## Worked example: ionisation energy and electron affinity of films with (100) faces

The table below lists the ionisation energy and electron affinity of 14 films with (100) faces. All values were calculated with PBE in SIESTA. Before these calculations, the crystal structures had been relaxed with LDA.

```
crystal,crystal structure,film,ionisation energy (eV),electron affinity (eV)
K2NiAs2(100),Cmcm,6.4 Å,1.24,0.73
LiAgS(100),Cmcm,6.8 Å,4.85,2.73
Sc3AlIn2N6(100),C2/m,14.1 Å,3.62,3.49
SnPb4Se5(100),I4/mmm,8.5 Å,4.32,3.53
CsPbBr3(100),I4/mcm,4.0 Å,5.42,3.68
In5SbAs2P2(100),I-4m2,8.6 Å,4.59,3.68
Sc2InN3(100),C2/m,14.2 Å,3.78,3.73
Mg3Zn2O5(100),C2/m,8.6 Å,3.81,3.78
B3SbAs2(100),Imm2,3.5 Å,5.09,3.99
Ti2Ni2SiGe(100),Pmn2_1,3.6 Å,4.23,4.06
ZrTiO4(100),P2_1,4.8 Å,7.07,4.23
HfTiO4(100),P-42_1m,9.3 Å,7.32,4.27
Ga2O3(100),C2/m,5.9 Å,6.94,4.57
SiPbO4(100),Pmn2_1,7.5 Å,6.28,6.27
```

When the crystals are compared in pairs, the one with the higher ionisation energy usually also has the larger electron affinity. An exception to this tendency is formed by LiAgS(100) and Sc2InN3(100). The ionisation energy of LiAgS(100) is higher (4.85 eV against 3.78 eV), yet its electron affinity (2.73 eV) is smaller than that of Sc2InN3(100) (3.73 eV).

A further exception is found for CsPbBr3(100) and Ti2Ni2SiGe(100). The higher ionisation energy is held by CsPbBr3(100) (5.42 eV against 4.23 eV), yet its electron affinity is smaller: 3.68 eV compared with 4.06 eV for Ti2Ni2SiGe(100). The lowest ionisation energy in this set, 1.24 eV, belongs to K2NiAs2(100), and the highest ionisation energy, 7.32 eV, belongs to HfTiO4(100).